Computed effective electron mass and volume per atom for crystals that contain lead

The table lists the effective electron mass and volume per atom of 17 crystals that contain lead, which we calculate with PBE in ABINIT 10.8.3. Only the mean atomic mass derives from the formula itself, not from the calculations.

| crystal | structure | mean atomic mass (u) | electron mass (mₑ) | volume per atom (Å³) |
|---|---|---|---|---|
| TiSnPb2O6 | R3m | 68 | 0.4 | 13.5 |
| HfTiPb2O6 | R3m | 74 | 1.4 | 13.6 |
| ScPb2SbO6 | Fm-3m | 68 | 0.3 | 13.7 |
| Ca4SnPbO8 | P2/m | 44 | 0.4 | 13.9 |
| SnPbO3 | cubic perovskite | 75 | 0.2 | 14.0 |
| PbSbAsO6 | P312 | 56 | 0.4 | 14.3 |
| HfPbO3 | cubic perovskite | 87 | 0.3 | 14.4 |
| ScPb2BiO6 | Fm-3m | 76 | 0.5 | 14.6 |
| PbZrO3 | cubic perovskite | 69 | 0.3 | 14.7 |
| TiSnPb2O6 | Pmm2 | 68 | 0.8 | 14.9 |
| CsPbF3 | cubic perovskite | 79 | 0.5 | 23.6 |
| PbS | rock salt | 120 | 0.2 | 27.1 |
| RbPbCl3 | cubic perovskite | 80 | 0.3 | 37.2 |
| ZnPbTe2 | P-4m2 | 132 | 0.2 | 38.2 |
| Cs2SnPbBr3Cl3 | Pm | 94 | 0.2 | 38.5 |
| RbPbI2Br | P4/mmm | 125 | 0.2 | 48.9 |
| TlPbI3 | cubic perovskite | 158 | 0.2 | 51.1 |

The largest volume per atom belongs to TlPbI3, with 51.1 Å³. At the other end, the volume per atom of TiSnPb2O6 (R3m) is smallest, with 13.5 Å³. In most cases, the crystal with the higher mean atomic mass also has the larger volume per atom. Compared with PbSbAsO6, HfTiPb2O6 has a higher mean atomic mass (74 u against 56 u) but a smaller volume per atom (13.6 Å³ against 14.3 Å³), contrary to the trend. The 10 crystals that contain oxygen have a mean volume per atom of 14.2 Å³, and the others one of 37.8 Å³.